# Crystals that contain iron, computed degree of spin polarisation near the Fermi level and net spin moment per atom

For 18 crystals that contain iron, degree of spin polarisation near the Fermi level and net spin moment per atom were computed. The method was RPBE, and the program was VASP 6.6.1. The table shows the results. The structures used here come from a relaxation with PBE. That step came first.

```
crystal             structure  degree of spin polarisation (%)  net moment per atom (μB)
FeGe3Te2SeS                Pm                               90                      0.50
FeNi4Pt2                 R-3m                               72                      0.86
NaFeSn               P6_3/mmc                               71                      0.90
Fe4C                    Pm-3m                               69                      1.64
MnFeCo3Pd3               P4mm                               64                      1.60
FeCu2SnS4               I-42m                               61                      0.49
Fe6SiGe                P4/mmm                               59                      1.59
Mn3FeP4                    Pm                               54                      0.58
LaFeO3       cubic perovskite                               54                      0.63
FePdAs                  P-62m                               52                      0.91
Fe3N                   P6_322                               51                      1.57
MnFe3                    Cmmm                               46                      1.85
Fe7Ni                   Im-3m                               33                      2.33
Mn3Ga2Fe3C2             P-4m2                               31                      0.88
HfFe5Ge2Sn2                Cm                               29                      0.85
Mn3FeSb4                 P2/m                               24                      1.41
YFe2              cubic Laves                               19                      1.10
MnFe5Ge2Sn2                Cm                                5                      1.11
```

The net spin moment per atom is largest for Fe7Ni (2.33 μB) and smallest for FeCu2SnS4 (0.49 μB). Sorting by net spin moment per atom gives no clear order in the degree of spin polarisation near the Fermi level. FeNi4Pt2 and HfFe5Ge2Sn2 almost match in net spin moment per atom (0.86 μB, 0.85 μB). In degree of spin polarisation near the Fermi level they differ clearly (72 %, 29 %).